**Computed density and maximum zone-centre phonon frequency without LO shift of crystals of space group Cm**

The density and maximum zone-centre phonon frequency without LO shift given here for 11 crystals of space group Cm were obtained by calculation, using PET-OMat-S as implemented in UPET.

```
crystal,density (g/cm³),"max. phonon at Γ, no LO shift (cm⁻¹)"
LaLuTa2S8,5.4,449.1
Al3SbAsP,3.5,404.1
Ta2NbVO10,5.8,960.8
HfIn2GeO7,6.2,918.5
In2B5Sb5P2,5.8,644.7
Nb2MoSi5Ge,6.2,371.1
GePb3C2,8.5,451.8
LaYTa2S8,4.9,437.4
MgZnCd2Se4,4.8,272.9
Si10GePb,3.5,482.7
TaCo3Cu2,10.9,270.6
```

In this table, the density and the maximum zone-centre phonon frequency without LO shift show no clear relation to each other.